The table below covers 12 crystals of space group P2_1/c. Its columns give the density, band gap and volume per atom. None of these values was measured. They come from PBE calculations in SIESTA.

\begin{tabular}{lrrr}
\hline
crystal & density (g/cm³) & band gap (eV) & volume per atom (Å³) \\
\hline
BaPO3 & 4.00 & 5.27 & 17.948 \\
ZrO2 & 5.64 & 3.54 & 12.091 \\
PbS2O5 & 4.77 & 3.32 & 15.274 \\
TaNO & 10.72 & 1.88 & 10.891 \\
BaSnO2 & 5.85 & 1.75 & 20.445 \\
CsBSe3 & 4.07 & 1.53 & 31.059 \\
ZnGeN2 & 5.50 & 1.48 & 12.523 \\
LaCuS2 & 5.24 & 1.32 & 21.126 \\
RuOsP4 & 7.66 & 0.68 & 14.995 \\
HfNbO4 & 7.47 & 0.00 & 12.432 \\
RuAs4 & 6.70 & 0.00 & 19.851 \\
TiIrO4 & 7.76 & 0.00 & 10.839 \\
\hline
\end{tabular}

The highest density belongs to TaNO (10.72 g/cm³). The lowest density belongs to BaPO3 (4.00 g/cm³). Crystals with a larger volume per atom tend to have a lower density.

The tendency does not always hold. For BaSnO2 the volume per atom is 20.445 Å³, for PbS2O5 it is 15.274 Å³. The density of BaSnO2 is 5.85 g/cm³, which is higher than the 4.77 g/cm³ of PbS2O5. The atoms of BaSnO2 are heavier on average than those of PbS2O5: 72.01 u against 43.91 u. That is enough to make BaSnO2 the denser crystal, even with its larger volume per atom. Density is just mean atomic mass divided by volume per atom. TaNO and TiIrO4 have nearly the same volume per atom, 10.891 Å³ and 10.839 Å³. Their density differs clearly: 10.72 g/cm³ against 7.76 g/cm³.

Band gaps from PBE are usually smaller than measured ones. With PBE, volumes usually come out slightly above measured values, and densities slightly below.